## Density and volume per atom of crystals that contain sodium

Let's start with the table. It has 16 crystals that contain sodium, and the density and volume per atom for each come from calculations with PET-OMAD-S in UPET.

| crystal | density (g/cm³) | volume per atom (Å³) |
|---|---|---|
| NaNb4O5F (P4/mmm) | 5.811 | 12.82 |
| NaLaHfSnO6 (I-4) | 7.049 | 13.08 |
| Na2PtO2 (Immm) | 6.654 | 13.63 |
| K3NaS2O8 (P-3m1) | 2.707 | 14.57 |
| Na3ClO (Pm-3m) | 2.213 | 18.07 |
| Na2InCuP2 (P-4m2) | 4.055 | 19.54 |
| Na4H3I (Pm-3m) | 2.059 | 22.37 |
| Na3As2PCl2 (Fmm2) | 2.776 | 23.97 |
| Na6Sn2S7 (C2/c) | 2.722 | 24.39 |
| NaLiGa2Se4 (C222_1) | 3.959 | 25.44 |
| K3Na5S4 (P-43m) | 1.855 | 26.90 |
| NaInTe2 (I4/mcm) | 5.447 | 29.95 |
| Cs2NaYBr6 (Fm-3m) | 4.026 | 35.35 |
| NaSrSb (half-Heusler) | 3.573 | 36.00 |
| Cs3KNa4Se4 (P-43m) | 3.171 | 36.90 |
| CsNaPb2I6 (P4/mmm) | 4.589 | 48.19 |

The volume per atom spans from 12.82 Å³ for NaNb4O5F up to 48.19 Å³ for CsNaPb2I6. For volume per atom and density, there's no clear pattern across the table. Taking the mean atomic mass in u and dividing it by the volume per atom in Å³ gives the density, once we multiply by 1.6605 to express it in g/cm³. For the volume per atom, the 3 crystals that contain caesium give a mean of 40.15 Å³, and all the others a mean of 21.59 Å³.

These calculations do not settle whether the crystals can be made. Some of them have only ever existed on paper.